Calculated volume per atom and density of 15 elemental crystals. Method PBE+TS, program VASP.

| crystal | volume per atom (Å³) | density (g/cm³) |
|---|---|---|
| Mg (hcp) | 20.4 | 1.97 |
| B (Pm-3m) | 6.4 | 2.79 |
| Al (fcc) | 15.1 | 2.97 |
| C (P6_3/mmc) | 5.6 | 3.56 |
| Ge (diamond) | 23.5 | 5.13 |
| Te (P4/nmm) | 36.7 | 5.77 |
| Te (R-3m) | 32.0 | 6.62 |
| Zr (bcc) | 19.9 | 7.60 |
| Cu (Cmcm) | 11.9 | 8.90 |
| Nb (bcc) | 16.4 | 9.38 |
| Cu (fcc) | 11.1 | 9.47 |
| Ni (fcc) | 10.0 | 9.72 |
| Au (fcc) | 17.4 | 18.83 |
| W (bcc) | 15.3 | 19.90 |
| Os (hcp) | 13.8 | 22.94 |

No clear link between volume per atom and density appears here. For conversion: mean atomic mass in u divided by volume per atom in Å³, multiplied by 1.6605, yields density in g/cm³. Despite close volume per atom values of 15.1 Å³ and 15.3 Å³, Al and W differ clearly in density: 2.97 g/cm³ and 19.90 g/cm³.